Each of the 12 crystals that contain copper in this table has its Fermi velocity and density of states near the Fermi level from a WC calculation run in GPAW. All geometries had first been relaxed with PBEsol, a different method from the one used here.

```
crystal            mean Fermi velocity (×10⁵ m/s)  DOS within 0.2 eV of the Fermi level (states/eV per atom)
CoNiCu (Imm2)                                 2.3                                                      1.169
CuIr (WC type)                                3.1                                                      1.166
TaCu2Rh (P4/mmm)                              2.9                                                      1.020
GaCuRu (I4mm)                                 3.0                                                      0.960
CoCuAg2 (Pmm2)                                2.7                                                      0.942
Cu3Ir (Pmm2)                                  3.9                                                      0.676
ZrTiCu (I4mm)                                 3.5                                                      0.603
MgCuSe2 (P-6m2)                               3.6                                                      0.463
Cu3Pt (Imm2)                                  6.3                                                      0.399
LuInCu2 (Heusler)                             7.3                                                      0.327
Cu2Au (I4/mmm)                               10.5                                                      0.292
ZnCu (CsCl type)                             13.2                                                      0.239
```

A higher density of states near the Fermi level generally goes with a lower Fermi velocity here, although individual crystals may not follow it. CuIr and CoCuAg2 do not fit the pattern. The density of states near the Fermi level of CuIr, 1.166 states/eV per atom, is higher than that of CoCuAg2, 0.942 states/eV per atom, but its Fermi velocity is higher: 3.1 ×10⁵ m/s versus 2.7 ×10⁵ m/s. Of all the crystals listed, CoNiCu has the highest density of states near the Fermi level (1.169 states/eV per atom) and ZnCu the lowest density of states near the Fermi level (0.239 states/eV per atom).